Below you'll find Young's modulus and density for 6 crystals of three elements. These are calculated values. I used VASP with r2SCAN.

```
crystal,structure,Young's modulus (GPa),density (g/cm³)
Sn2Te3Se,R-3m,30.68,6.0
AgInTe2,I-42d,38.59,5.8
KCaF3,cubic perovskite,72.08,2.6
Ga2SbAs,P3m1,93.08,5.4
TiSF2,P4/mmm,141.78,2.8
GeSnO4,Cmmm,304.27,6.6
```

In this set, Young's modulus and density look unrelated. GeSnO4 has the highest density, at 6.6 g/cm³. KCaF3 has the lowest, at 2.6 g/cm³.